## The densities of states near the Fermi level of crystals that contain cobalt

For 8 crystals that contain cobalt, we calculated the densities of states near the Fermi level with r2SCAN, using GPAW 26.7.0. The results are collected in the table that follows. The mean atomic mass in the table is not a result of the calculations. It follows directly from the chemical formula.

| crystal | DOS within 0.2 eV of the Fermi level (states/eV per atom) | mean atomic mass (u) |
|---|---|---|
| CoNi2PdSi4 (Pm) | 0.245 | 49.4 |
| Co2P (antifluorite) | 0.461 | 49.6 |
| CaCo2As2 (I4/mmm) | 0.436 | 61.6 |
| V2CoSe4 (C2/m) | 0.627 | 68.1 |
| CoPd5Ge3 (Amm2) | 0.462 | 89.9 |
| Co3IrMo4 (Pmm2) | 0.900 | 94.1 |
| CoCuAu2Sn4 (P2/m) | 0.473 | 123.9 |
| InCoAuBi (Pmn2_1) | 0.543 | 144.9 |

There is a general tendency in the table for a higher density of states near the Fermi level to go along with a higher mean atomic mass. The tendency does not hold everywhere. Compared with CoCuAu2Sn4, V2CoSe4 has a higher density of states near the Fermi level (0.627 states/eV per atom against 0.473 states/eV per atom) but a lower mean atomic mass (68.1 u against 123.9 u). The highest density of states near the Fermi level belongs to Co3IrMo4 (0.900 states/eV per atom), while CoNi2PdSi4 has the lowest (0.245 states/eV per atom).

These results say nothing about whether each crystal can be made in practice, and some of the crystals exist only as calculated structures.